# Crystals that contain cadmium compared by density and volume per atom

Here we collect calculated density and volume per atom for 8 crystals that contain cadmium. The calculations used bond-order and were run in LAMMPS. Keep in mind that the mean atomic mass is taken from the formula and is not an outcome of the calculations.

```
crystal	density (g/cm³)	volume per atom (Å³)	mean atomic mass (u)
Cd4Te3Se (Pmm2)	5.86	32.285	113.93
ZnCd5Te6 (P31m)	5.87	32.856	116.09
ZnCdTe2 (Cm)	5.88	30.593	108.25
ZnCd3Te4 (Cm)	5.87	32.275	114.13
ZnCdTe2 (I-42d)	5.89	30.524	108.25
ZnCd4Te5 (R3m)	5.86	32.669	115.30
Cd4Te3Se (Cm)	5.85	32.321	113.93
ZnCd2Te3 (P3m1)	5.87	31.756	112.17
```

The density and the volume per atom tend to move in opposite directions here: a higher density usually comes with a smaller volume per atom. The trend does not hold for ZnCd5Te6 and Cd4Te3Se (Pmm2). The density is 5.87 g/cm³ for ZnCd5Te6 and 5.86 g/cm³ for Cd4Te3Se (Pmm2), while the volume per atom is 32.856 Å³ and 32.285 Å³ respectively, so the volume per atom of ZnCd5Te6 is larger. Looking at the density column, the largest value is 5.89 g/cm³ for ZnCdTe2 (I-42d) and the smallest is 5.85 g/cm³ for Cd4Te3Se (Cm).